### Crystals of space group P-43m: band gap, density and mean nearest-neighbour distance

For 9 crystals of space group P-43m, the band gap, density and mean nearest-neighbour distance were calculated with PBE, using VASP. The results are collected in the table that follows. No calculation was needed for the mean atomic mass, which is fixed by the composition of each crystal.

```
crystal,mean atomic mass (u),band gap (eV),density (g/cm³),mean nearest-neighbour distance (Å)
Al3GaBi4,123.3,0.000,6.09,2.79
Mo3SiC4,45.5,0.000,6.12,1.94
Al4AsN3,28.1,0.000,3.51,2.03
Mg3Cu3As4,56.3,0.000,4.58,2.52
Ta3SiC4,77.4,0.000,9.65,1.99
CuAg3Cl4,66.1,0.475,4.30,2.45
CuAg3Br4,88.3,0.551,5.03,2.58
Li4Zn4As3P,45.4,0.753,4.37,2.54
CuAg3I4,111.8,1.105,5.45,2.73
```

The mean nearest-neighbour distance ranges from 1.94 Å for Mo3SiC4 to 2.79 Å for Al3GaBi4. As a rule, though not without exceptions, the mean atomic mass rises with the mean nearest-neighbour distance. The trend fails for Li4Zn4As3P against Ta3SiC4: Li4Zn4As3P leads in mean nearest-neighbour distance (2.54 Å against 1.99 Å), but its mean atomic mass is lower (45.4 u against 77.4 u). The mean nearest-neighbour distance increases without interruption in the series CuAg3Cl4 2.45 Å, CuAg3Br4 2.58 Å, CuAg3I4 2.73 Å, in which one element descends through its group.